## Calculated basal-plane Drude plasma energy, basal-plane product of resistivity and mean free path, density of states near the Fermi level and volume per atom of crystals of space group I4/mmm

This exercise uses calculated data for 8 crystals of space group I4/mmm. The table gives basal-plane Drude plasma energy, basal-plane product of resistivity and mean free path, density of states near the Fermi level and volume per atom, obtained with PBEsol in VASP.

```
crystal   basal-plane Drude plasma energy (eV)  basal-plane product of resistivity and mean free path (×10⁻¹⁶ Ω m²)  DOS within 0.2 eV of the Fermi level (states/eV per atom)  volume per atom (Å³)
Al4CuMo                                    4.1                                                                28.18                                                       0.16                 17.38
MgZr3                                      2.6                                                                26.13                                                       0.78                 21.65
LaPd2Ge2                                   4.4                                                                14.92                                                       0.56                 18.95
Zr3C2N                                     5.3                                                                13.81                                                       0.23                 12.44
Zr2Cd                                      4.3                                                                12.16                                                       0.79                 21.36
CaPd2Si2                                   5.2                                                                10.44                                                       0.53                 17.07
AlAu2                                      7.9                                                                 9.90                                                       0.24                 16.12
NiCu3                                      6.0                                                                 8.54                                                       0.45                 11.05
```

There is a general trend between the volume per atom and the basal-plane Drude plasma energy. It is not strict, but a larger volume per atom mostly means a lower basal-plane Drude plasma energy. LaPd2Ge2 and Al4CuMo run against this tendency. Although LaPd2Ge2 has the larger volume per atom (18.95 Å³, compared with 17.38 Å³ for Al4CuMo), its basal-plane Drude plasma energy of 4.4 eV is higher than the 4.1 eV of Al4CuMo. Look at the column for the volume per atom. Its largest entry, 21.65 Å³, is that of MgZr3. Its smallest entry, 11.05 Å³, is that of NiCu3.